A look at the change in volume per atom and maximum atomic spin moment of point defects in crystals that contain zinc

The table below lists the change in volume per atom and maximum atomic spin moment of 14 point defects in crystals that contain zinc. I calculated all values with HSE06 in the unnamed plane-wave code.

| crystal | crystal structure | defect | change in volume (%) | max. spin moment of an atom (μB) |
|---|---|---|---|---|
| ZnO | zinc blende | Mn-doped, cell of 54 atoms | 0.433 | 4.2 |
| ZnAl2O4 | spinel | Co-doped, cell of 28 atoms | 0.143 | 2.6 |
| ZnS | zinc blende | 12.5% Co | −0.287 | 2.6 |
| Cu2ZnSnS4 | I-42m | Ru-doped, cell of 32 atoms | 0.874 | 2.0 |
| ZnCN2 | I-42d | Ga-doped, cell of 32 atoms | 0.964 | 0.6 |
| Cu2ZnSnSe4 | I-42m | Re-doped, cell of 40 atoms | −1.062 | 0.6 |
| ZnTe | wurtzite | P-doped, cell of 36 atoms | 1.053 | 0.5 |
| TiZnO3 | R3c | P-doped, cell of 40 atoms | 4.666 | 0.4 |
| ZnGeO3 | R3c | P-doped, cell of 40 atoms | 4.446 | 0.4 |
| ZnAg2I4 | Pmn2_1 | Ga-doped, cell of 28 atoms | 1.118 | 0.3 |
| ZrZnN2 | P3m1 | Si-doped, cell of 36 atoms | 2.903 | 0.3 |
| ZnCu2GeS4 | I-42m | 5% Cl | 1.420 | 0.2 |
| ZnSiN2 | Pna2_1 | Sb-doped, cell of 32 atoms | 3.982 | 0.2 |
| ZnAg2SiTe4 | I-4 | 20% Sb | 1.943 | 0.1 |

The maximum atomic spin moments range from 0.1 μB for ZnAg2SiTe4 with 20% Sb up to 4.2 μB for Mn-doped ZnO. Crystals with a larger change in volume per atom mostly turn out to have a smaller maximum atomic spin moment. P-doped TiZnO3 and ZnCu2GeS4 with 5% Cl break the pattern. With 4.666 %, P-doped TiZnO3 has the larger change in volume per atom (against 1.420 % for ZnCu2GeS4 with 5% Cl), while its maximum atomic spin moment of 0.4 μB is larger than the 0.2 μB of ZnCu2GeS4 with 5% Cl. If I separate the 4 crystals that contain oxygen from the others, their mean maximum atomic spin moment comes to 1.9 μB, compared with 0.7 μB.